Computed maximum atomic spin moment, density of states near the Fermi level and change in volume per atom of selected point defects in crystals that contain tin

Below are the maximum atomic spin moment, density of states near the Fermi level and change in volume per atom of 7 point defects in crystals that contain tin. All values were calculated with PBE in the unnamed code.

| crystal | crystal structure | defect | max. spin moment of an atom (μB) | DOS within 0.4 eV of the Fermi level (states/eV per atom) | change in volume (%) |
|---|---|---|---|---|---|
| Mn3Co3Sn2 | Amm2 | 16.7% Ti | 2.682 | 1.046 | 2.6 |
| Mn2HgSn | Pmmm | Zn-doped, cell of 32 atoms | 3.495 | 0.680 | −1.5 |
| Mn3SnN | R-3m | O-doped, cell of 30 atoms | 2.490 | 0.670 | 1.4 |
| CdSnTe3 | R3m | V-doped, cell of 35 atoms | 1.600 | 0.604 | −0.3 |
| CuAuSn8 | C222 | Mn-doped, cell of 40 atoms | 2.581 | 0.453 | −0.4 |
| Si3Ge4Sn2C | Imm2 | V-doped, cell of 30 atoms | 1.582 | 0.231 | 0.5 |
| MnCu2SnS4 | I-42m | 6.25% Br | 3.918 | 0.204 | 2.4 |

- For these crystals, knowing the maximum atomic spin moment says little about the change in volume per atom.
- On average, the maximum atomic spin moment is 3.146 μB for the 4 crystals that contain manganese and 1.921 μB for the rest.
- The maximum atomic spin moment ranges from 1.582 μB for V-doped Si3Ge4Sn2C to 3.918 μB for MnCu2SnS4 with 6.25% Br.